Below you find the substitution energy, density of states near the Fermi level, change in volume per atom and distance to the site's neighbours of 13 tin-doped crystals. None of these values were measured. They were calculated with PBEsol in VASP.

| crystal | crystal structure | defect | substitution energy (eV) | DOS within 0.4 eV of the Fermi level (states/eV per atom) | change in volume (%) | mean distance to neighbours (Å) |
|---|---|---|---|---|---|---|
| La3AlC | Pm-3m | Sn-doped, cell of 40 atoms | −1.69 | 0.7 | 0.15 | 3.647 |
| Cu3AsS4 | P-43m | Sn-doped, cell of 32 atoms | −1.12 | 0.4 | 1.32 | 2.444 |
| Li3Mg3Ag2 | Amm2 | Sn-doped, cell of 32 atoms | −0.51 | 0.4 | 0.82 | 2.972 |
| InHg | R-3m | Sn-doped, +2.4% biaxial strain in the (0001) plane, cell of 32 atoms | 0.12 | 0.4 | −0.29 | 3.025 |
| LaCuSi | P6_3/mmc | Sn-doped, cell of 24 atoms | 0.24 | 0.6 | 2.12 | 2.582 |
| Mg2Hg | Pnma | Sn-doped, cell of 24 atoms | 0.40 | 0.3 | 1.93 | 3.052 |
| Al4CuPt | I422 | Sn-doped, cell of 24 atoms | 0.49 | 0.4 | 1.98 | 3.042 |
| TiTaAl4 | Amm2 | Sn-doped, cell of 36 atoms | 0.92 | 0.5 | 1.17 | 2.889 |
| AlNi | CsCl type | Sn-doped, cell of 32 atoms | 1.41 | 0.4 | 1.91 | 2.557 |
| Al5Co2 | P6_3/mmc | Sn-doped, cell of 28 atoms | 1.76 | 0.3 | 2.50 | 2.653 |
| HfH2 | I4/mmm | Sn-doped, cell of 48 atoms | 4.20 | 0.2 | 2.62 | 2.353 |
| Zr2HfCN2 | P3m1 | Sn-doped, cell of 24 atoms | 6.07 | 0.3 | 2.01 | 2.355 |
| Hf2TiN3 | I4/mmm | Sn-doped, cell of 30 atoms | 6.56 | 0.4 | 0.87 | 2.204 |

Which crystal has the highest substitution energy? The answer is Sn-doped Hf2TiN3, with 6.56 eV. The lowest substitution energy is found for Sn-doped La3AlC, with −1.69 eV. The substitution energy and the distance to the site's neighbours tend to move in opposite directions. Where the substitution energy is higher, the distance to the site's neighbours is usually smaller. A few crystals may not follow this.

Here is one exception. The substitution energy of Sn-doped Al4CuPt is 0.49 eV, and that of Sn-doped Cu3AsS4 is −1.12 eV. So Sn-doped Al4CuPt has the higher substitution energy. But the distance to the site's neighbours of Sn-doped Al4CuPt is larger: 3.042 Å, compared with 2.444 Å for Sn-doped Cu3AsS4. Take the 3 crystals that contain hafnium. Their substitution energy averages 5.61 eV. The other crystals average 0.20 eV.

We treat only neutral defects. The defect energies are given for exchange of atoms with the pure elements.